# Crystals of two elements: elastic constant C44 and bulk modulus

This table summarises the elastic constant C44 and bulk modulus of 8 crystals of two elements. The values are not measured but were calculated with r2SCAN in the unnamed code.

```
crystal,C44 (GPa),bulk modulus (GPa)
VAu3 (Cu3Au type),37,131.3
In2Pt (I4/mcm),27,105.4
TiH2 (I4/mmm),20,148.7
VN (rock salt),142,338.4
ThRh3 (Cu3Au type),85,183.3
PtAs2 (Pa-3),81,152.4
KI (rock salt),4,12.4
AlRh (NiAs type),60,189.7
```

At the extremes of the table are VN, whose elastic constant C44 of 142 GPa is the highest elastic constant C44 listed, and KI, whose elastic constant C44 of 4 GPa is the lowest elastic constant C44. Crystals with a higher elastic constant C44 tend, on the whole, to have a higher bulk modulus as well. One departure concerns VAu3 and TiH2. With an elastic constant C44 of 37 GPa, VAu3 exceeds TiH2 (20 GPa), while its bulk modulus, at 131.3 GPa, is lower than that of TiH2, at 148.7 GPa.